### Crystals of space group Cmcm: density of states near the Fermi level and volume per atom

The density of states near the Fermi level and volume per atom given here for 20 crystals of space group Cmcm are computed values. They come from PBEsol calculations carried out with VASP 6.6.1. The mean atomic mass is given for reference. It is obtained from the formula, not from the calculations.

\begin{tabular}{lrrr}
\hline
crystal & DOS within 0.2 eV of the Fermi level (states/eV per atom) & volume per atom (Å³) & mean atomic mass (u) \\
\hline
Pt3Ge2 & 0.405 & 16.0 & 146 \\
CoRu & 1.275 & 11.7 & 80 \\
Ta3GeN & 0.439 & 14.1 & 126 \\
MgMoO3 & 0.593 & 9.8 & 34 \\
Al2Cu & 0.351 & 14.3 & 39 \\
SrBi & 0.748 & 35.8 & 148 \\
AlMoB & 0.229 & 11.5 & 45 \\
HfAl & 0.580 & 18.5 & 103 \\
WC & 0.425 & 11.0 & 98 \\
Au2PbP2 & 0.320 & 20.6 & 133 \\
SrNbO3 & 0.340 & 12.6 & 46 \\
SrHg & 0.936 & 32.0 & 144 \\
Mo3B & 0.662 & 12.9 & 75 \\
MnFe2Co & 1.019 & 9.9 & 56 \\
FeB & 0.798 & 7.8 & 33 \\
Ta3Ru & 0.488 & 16.4 & 161 \\
Ag2Au & 0.286 & 16.8 & 138 \\
Ni3SiGe & 0.401 & 12.2 & 55 \\
Nb3GeN & 0.491 & 14.2 & 73 \\
AuBr & 0.207 & 21.9 & 138 \\
\hline
\end{tabular}

The volume per atom of SrBi is the largest in this set, at 35.8 Å³. At the other end, FeB has a volume per atom of 7.8 Å³. The volume per atom generally increases with the mean atomic mass. This holds for most, though not necessarily all, of the crystals. WC and Al2Cu run against this trend. WC has the higher mean atomic mass (98 u against 39 u). Yet its volume per atom is smaller, at 11.0 Å³ against 14.3 Å³. The mean volume per atom is 26.8 Å³ for the 3 crystals that contain strontium. It is 14.1 Å³ for all other crystals listed. Pt3Ge2 and SrBi have nearly the same mean atomic mass, at 146 u and 148 u. Their volumes per atom differ clearly, at 16.0 Å³ and 35.8 Å³.